**Density and lattice parameter a in crystals of space group R3m that contain iodine**

The table below lists the density and lattice parameter a of 7 crystals of space group R3m that contain iodine, all of which I calculated with LDA in SIESTA.

| crystal | density (g/cm³) | a (Å) |
|---|---|---|
| ScAuIN | 8.8 | 3.566 |
| AuBiPI | 8.8 | 4.201 |
| AgBiPI | 7.8 | 4.068 |
| CuBiPI | 7.5 | 3.992 |
| CuI | 6.1 | 4.182 |
| Cd2PI | 5.4 | 4.301 |
| Na3LiICl3 | 2.9 | 3.951 |

- Sorting the crystals by density brings no clear order into their lattice parameter a.
- Taking only the 4 crystals that contain phosphorus, I get a mean lattice parameter a of 4.140 Å. For the rest the mean is 3.900 Å.
- In the series CuBiPI 3.992 Å, AgBiPI 4.068 Å, AuBiPI 4.201 Å a single element is replaced by the next one down its group each time, and each replacement raises the lattice parameter a.

Calculations of this kind do not show whether all of these crystals can be made, and some of them exist only on paper.